# Net spin moment per atom and energy above the bulk of single layers

Calculated values of net spin moment per atom and energy above the bulk are given for 13 single layers. The calculations used PBE+D3(BJ) in VASP.

```
crystal     net moment per atom (μB)  energy above the bulk (J/m²)
Fe2PBr                          1.25                          0.54
Fe2AsCl                         1.20                          0.40
Fe4Te3Se                        0.95                          0.57
NiBrCl                          0.67                          0.25
MnGa2S4                         0.60                          0.50
CrMoGe2Te6                      0.59                          0.48
TiCrI6                          0.50                          0.27
ZrHfVSe6                        0.20                          0.44
NbVSe4                          0.20                          0.59
MgCuBr3Cl                       0.16                          0.22
VAlTe2Se2                       0.15                          0.51
Hf2VSe2S4                       0.12                          0.46
VFeTe2S2                        0.11                          0.70
```

Fe2PBr has the largest net spin moment per atom (1.25 μB), while VFeTe2S2 has the smallest net spin moment per atom (0.11 μB). Sorting by energy above the bulk does not bring the net spin moment per atom into any clear order.